## Point defects in crystals that contain copper: substitution energy and density of states near the Fermi level

Each row of the table belongs to one of 13 point defects in crystals that contain copper and shows its substitution energy and density of states near the Fermi level, as VASP 6.6.1 calculates them with PBEsol.

| crystal | crystal structure | defect | substitution energy (eV) | DOS within 0.4 eV of the Fermi level (states/eV per atom) |
|---|---|---|---|---|
| Ti3CoCuRu | P4mm | Sc-doped, cell of 24 atoms | 0.181 | 0.9 |
| Ti2Cu | I4/mmm | Mo-doped, cell of 27 atoms | 0.885 | 0.9 |
| CuSe2 | Pa-3 | Ni-doped, cell of 24 atoms | −0.636 | 0.6 |
| Ni4CuAuSn2 | R-3m | Li-doped, cell of 32 atoms | −0.602 | 0.5 |
| Cu4Te3Se | P-6m2 | As-doped, cell of 32 atoms | 0.078 | 0.5 |
| CuAu3 | P4/mmm | Fe-doped, cell of 32 atoms | 0.670 | 0.4 |
| Cu | hcp | Co-doped, cell of 36 atoms | 0.605 | 0.4 |
| CuAuSn2 | R3 | Ag-doped, cell of 24 atoms | 0.455 | 0.3 |
| Al5FeCu4 | P4/mmm | Co-doped, cell of 40 atoms | −0.306 | 0.3 |
| InCuTeS | R3m | Pt-doped, cell of 28 atoms | 0.507 | 0.3 |
| Cu2GeSe2S | Imm2 | Sb-doped, cell of 30 atoms | 0.408 | 0.3 |
| InCu3O2 | R-3m | Ni-doped, cell of 24 atoms | 0.050 | 0.2 |
| Al2CuIr | Cmme | Cd-doped, +1.2% biaxial strain in the (010) plane, cell of 32 atoms | 1.661 | 0.1 |

The substitution energy ranges from −0.636 eV for Ni-doped CuSe2 to 1.661 eV for Cd-doped Al2CuIr. The substitution energy does not follow the density of states near the Fermi level in any clear way here.